The table below lists the longitudinal speed of sound, estimated Vickers hardness, Debye temperature and density of 13 crystals of space group Cm, all calculated with PET-OMAD-S in UPET.

```
crystal        longitudinal speed of sound (km/s)  estimated Vickers hardness (GPa)  elastic Debye temperature (K)  density (g/cm³)
Si7GeC2                                      8.17                              10.3                         619.55             3.10
Si2GeSnC2                                    6.72                              10.9                         509.04             4.97
Si9Ge2Sn                                     6.37                               6.5                         428.61             3.33
Al5SbAs3P                                    5.57                               5.3                         360.34             3.63
AlGa4As3P2                                   5.22                               6.0                         350.57             4.54
Ga2In2AsN3                                   4.94                               5.9                         329.85             6.35
Ga4In2As3P3                                  4.77                               5.3                         309.85             4.95
AlGa6Sb2As5                                  4.47                               5.1                         292.64             5.19
Al2In4Sb2AsP3                                4.40                               3.9                         258.68             4.80
In4As2PN                                     4.27                               4.2                         256.46             5.68
Al3Ga3InSb7                                  4.05                               3.9                         243.14             5.04
GaIn4Sb3P2                                   3.85                               3.4                         221.13             5.41
Ga2In4Sb3As3                                 3.78                               3.5                         219.76             5.61
```

Where the Debye temperature is higher, the density is mostly lower, though not in every case. Ga2In2AsN3 goes against this: its Debye temperature is higher than that of Al3Ga3InSb7 (329.85 K against 243.14 K), yet its density is higher (6.35 g/cm³ against 5.04 g/cm³). Of the crystals listed, Ga2In2AsN3 has the highest density, at 6.35 g/cm³, whilst Si7GeC2 has the lowest, at 3.10 g/cm³.